# Calculated maximum gap near the Fermi level and maximum atomic spin moment for point defects in crystals that contain scandium

Here are 16 point defects in crystals that contain scandium with their maximum gap near the Fermi level and maximum atomic spin moment, calculated with LDA using SIESTA 5.4.2. The crystal structures were relaxed with PBE before these calculations.

| crystal | crystal structure | defect | max. gap near the Fermi level (eV) | max. spin moment of an atom (μB) |
|---|---|---|---|---|
| Sc2MnSe4 | I4_1/amd | Zn-doped, cell of 28 atoms | 0.3 | 4.312 |
| Sc2O3 | C2/m | N-doped, cell of 30 atoms | 2.3 | 0.696 |
| ScHO2 | Pnma | Sc vacancy, cell of 31 atoms | 3.3 | 0.620 |
| ScIn3O6 | R3 | In vacancy (site 1 of 3), cell of 29 atoms | 1.7 | 0.524 |
| ScAlN2 | P3m1 | C-doped, cell of 36 atoms | 2.0 | 0.493 |
| ScInO3 | R32 | Sc vacancy, cell of 39 atoms | 2.6 | 0.458 |
| ScTaSi2O8 | I-4m2 | Ta vacancy, cell of 47 atoms | 3.0 | 0.410 |
| Sc2Si2O7 | C2/m | Ga-doped, cell of 33 atoms | 4.0 | 0.385 |
| ScAl2InO6 | R3 | Al vacancy (site 2 of 2), cell of 39 atoms | 3.2 | 0.378 |
| Sc3AlGa2N6 | Cm | C-doped, cell of 36 atoms | 1.6 | 0.352 |
| ScAl4InN6 | Cm | 8.33% Cd | 2.3 | 0.336 |
| Sc3Al2InN6 | P3m1 | Pb-doped, cell of 36 atoms | 1.1 | 0.236 |
| ScAlGa2N4 | P-42m | Ga interstitial, cell of 33 atoms | 0.8 | 0.151 |
| ScN | rock salt | Sc vacancy, cell of 31 atoms | 0.3 | 0.099 |
| ScAlO3 | R3c | Cd-doped, cell of 40 atoms | 4.2 | 0.098 |
| ScGaIn2O6 | R3 | Sr-doped, cell of 40 atoms | 1.8 | 0.096 |

Averaged over the 9 crystals that contain oxygen, the maximum gap near the Fermi level comes to 2.9 eV. For the rest it is 1.2 eV. No clear link shows up between the maximum gap near the Fermi level and the maximum atomic spin moment in this set.